Grüneisen parameter, linear thermal expansion coefficient at 300 K and mean nearest-neighbour distance of crystals that contain lanthanum

Below are Grüneisen parameter, linear thermal expansion coefficient at 300 K and mean nearest-neighbour distance of 7 crystals that contain lanthanum, calculated with PBEsol using VASP.

| crystal | structure | Grüneisen parameter at 300 K | linear thermal expansion at 300 K (×10⁻⁶/K) | mean nearest-neighbour distance (Å) |
|---|---|---|---|---|
| LaBi3 | Cu3Au type | 2.39 | 19 | 3.4929 |
| LaPb3 | Cu3Au type | 2.02 | 17 | 3.4514 |
| LaPb3S4 | Pm-3m | 1.97 | 17 | 2.9545 |
| La4BiSb3 | Pm-3m | 1.46 | 10 | 3.2379 |
| La4P3S | Pm-3m | 1.46 | 9 | 2.9665 |
| LaRu2P2 | I4/mmm | 1.05 | 7 | 2.4950 |
| LaAsO4 | I4_1/a | 1.19 | 7 | 1.8457 |

On the whole, Grüneisen parameter follows mean nearest-neighbour distance: where the mean nearest-neighbour distance is larger, the Grüneisen parameter tends to be larger. The trend does not hold for La4BiSb3 and LaPb3S4. Although the mean nearest-neighbour distance of La4BiSb3 is larger (3.2379 Å versus 2.9545 Å), its Grüneisen parameter is smaller (1.46 versus 1.97). Of all entries, LaBi3 has the largest mean nearest-neighbour distance (3.4929 Å) and LaAsO4 the smallest (1.8457 Å).